Band gap and maximum zone-centre phonon frequency without LO shift of crystals of space group R3m

The table below lists the band gap and maximum zone-centre phonon frequency without LO shift of 12 crystals of space group R3m, calculated with rev-vdW-DF2 in Quantum ESPRESSO 7.5. Unlike the other columns, the mean atomic mass comes from the chemical formula, not from the calculations.

```
crystal  mean atomic mass (u)  band gap (eV)  max. phonon at Γ, no LO shift (cm⁻¹)
BN                         12            4.1                                  1348
BAsN2                      28            1.3                                   974
PtSiSnC                    88            0.0                                   755
GaBAsP                     47            0.7                                   701
MgSnO3                     38            0.0                                   687
ZnSnO3                     46            0.0                                   555
Al2SeS                     41            1.3                                   465
Al2TeSe                    65            1.0                                   435
Ga2TeSe                    87            0.3                                   281
Ga2AsBr                    74            1.2                                   266
InSe                       97            0.2                                   217
In2TeSe                   109            0.0                                   202
```

The highest maximum zone-centre phonon frequency without LO shift in the table belongs to BN (1348 cm⁻¹), the lowest to In2TeSe (202 cm⁻¹). Crystals with a higher mean atomic mass mostly have a lower maximum zone-centre phonon frequency without LO shift.

An exception is PtSiSnC: its mean atomic mass is higher than that of Al2SeS (88 u against 41 u), yet its maximum zone-centre phonon frequency without LO shift is higher (755 cm⁻¹ against 465 cm⁻¹). PtSiSnC and Ga2TeSe have nearly the same mean atomic mass (88 u and 87 u), but their maximum zone-centre phonon frequency without LO shift differs clearly: 755 cm⁻¹ against 281 cm⁻¹. A series in which one element moves down its group shows the maximum zone-centre phonon frequency without LO shift decreasing at every step: Al2TeSe 435 cm⁻¹, Ga2TeSe 281 cm⁻¹, In2TeSe 202 cm⁻¹.